**Computed density and shear modulus for a set of crystals that contain niobium**

The following table reports calculated density and shear modulus for 11 crystals that contain niobium. The calculations were made with LDA, and SIESTA 5.4.2 was used throughout.

\begin{tabular}{lrrr}
\hline
crystal & structure & density (g/cm³) & shear modulus (GPa) \\
\hline
ScNbSiGeO8 & I-4m2 & 4.796 & 96 \\
NbS2 & R3m & 4.826 & 32 \\
Nb3ReS8 & R3m & 5.705 & 44 \\
Nb3RuO8 & Immm & 6.301 & 94 \\
NbP & I4\_1md & 6.691 & 112 \\
NbS & I4\_1md & 6.931 & 108 \\
BaNbO3 & cubic perovskite & 6.944 & 107 \\
NbC & rock salt & 7.999 & 229 \\
NbPbO3 & cubic perovskite & 8.912 & 44 \\
TaNb & CsCl type & 13.224 & 50 \\
NbW & Cmmm & 14.192 & 93 \\
\hline
\end{tabular}

The values of shear modulus lie between 32 GPa, found for NbS2, and 229 GPa, found for NbC. The values of the density and those of the shear modulus vary independently of one another, as far as this table shows.

With LDA, volumes tend to come out slightly too small. The densities are correspondingly somewhat too high.